### Table of net spin moments per atom for crystals that contain vanadium

The table lists the net spin moments per atom of 10 crystals that contain vanadium, calculated with HSE06 in VASP 6.6.1. Geometries come from a prior relaxation with PBEsol. Mean atomic masses follow from the formulas, not from the calculations.

| crystal | structure | mean atomic mass (u) | net moment per atom (μB) |
|---|---|---|---|
| LaEuV2O8 | I-4m2 | 43.4 | 0.5 |
| VPb2BiO6 | P4/mmm | 77.0 | 0.1 |
| Sr2VSnS6 | P-3m1 | 53.7 | 0.1 |
| CsVSb | P4/nmm | 101.9 | 0.0 |
| Ca3VSe4 | Pm-3m | 60.9 | 0.0 |
| La2VZnO6 | P4/mmm | 49.0 | 0.1 |
| TiTaNbVO8 | Pmm2 | 41.7 | 0.2 |
| NbVO4 | I-4m2 | 34.6 | 0.3 |
| KVF3 | cubic perovskite | 29.4 | 0.6 |
| TbVO4 | I4_1/amd | 45.6 | 1.0 |

The net spin moment per atom mostly falls as the mean atomic mass rises, being smaller in crystals whose mean atomic mass is higher. The tendency fails for TbVO4 compared with NbVO4: mean atomic mass 45.6 u against 34.6 u, yet net spin moment per atom 1.0 μB against 0.3 μB, so its net spin moment per atom is larger despite its higher mean atomic mass.